## Computed mean nearest-neighbour distance, surface energy and density of states near the Fermi level for a set of films with (111) faces

For 8 films with (111) faces, the mean nearest-neighbour distance, surface energy and density of states near the Fermi level were calculated with PBEsol, using SIESTA 5.4.2. The table collects the results.

| crystal | crystal structure | film | mean nearest-neighbour distance (Å) | surface energy (J/m²) | DOS within 0.2 eV of the Fermi level (states/eV per atom) |
|---|---|---|---|---|---|
| Ni(111) | fcc | 10.0 Å | 2.4266 | 2.74 | 1.73 |
| Nb(111) | bcc | 9.4 Å | 2.6854 | 2.79 | 1.36 |
| PdSe2(111) | Pa-3 | 10.9 Å | 2.5318 | 0.81 | 0.69 |
| Sn(111) | fcc | 8.4 Å | 3.1786 | 0.45 | 0.51 |
| LiCd(111) | Fd-3m | 7.6 Å | 2.7926 | 1.40 | 0.42 |
| In2Au(111) | antifluorite | 15.1 Å | 2.8478 | 0.76 | 0.40 |
| In2Pt(111) | antifluorite | 14.9 Å | 2.7643 | 0.95 | 0.39 |
| Au(111) | fcc | 16.5 Å | 2.8984 | 1.24 | 0.29 |

The mean nearest-neighbour distance and the density of states near the Fermi level tend to move in opposite directions: a larger mean nearest-neighbour distance usually comes with a lower density of states near the Fermi level. The tendency does not hold for Sn(111) and In2Pt(111). The mean nearest-neighbour distance of Sn(111) is larger (3.1786 Å against 2.7643 Å), but its density of states near the Fermi level is higher (0.51 states/eV per atom against 0.39 states/eV per atom). The density of states near the Fermi level ranges from 0.29 states/eV per atom for Au(111) to 1.73 states/eV per atom for Ni(111).